# Crystals of space group P4/mmm: bulk modulus and entropy at 298 K

What follows is a table of 14 crystals of space group P4/mmm. The bulk modulus and entropy at 298 K in it were calculated at the PET-OMAD-S level with UPET.

```
crystal,bulk modulus (GPa),entropy at 298 K (J/(K·mol of atoms))
RhIr,334.32,32.1
Ta3NbC4,298.78,22.8
PtRh,280.21,34.1
ScZrN2,226.97,15.9
AlCuPt2,198.74,34.1
Al2NiOs,196.88,25.2
Ti2PtW,192.11,33.1
TiNbH4,157.76,10.8
CaMgS2,66.69,28.8
LaSnPb2,48.13,54.3
SrCaTe2,39.56,43.6
Sr2TeSe,35.83,44.3
Ba2TeSe,33.95,49.5
Rb2IBr,12.35,58.2
```

Looking down the columns, crystals with a higher entropy at 298 K usually show a lower bulk modulus. Compare RhIr with TiNbH4. Although RhIr has the higher entropy at 298 K, 32.1 J/(K·mol of atoms) against 10.8 J/(K·mol of atoms), its bulk modulus of 334.32 GPa is higher than that of TiNbH4, 157.76 GPa. If you sort by bulk modulus, RhIr comes out on top with 334.32 GPa and Rb2IBr at the bottom with 12.35 GPa.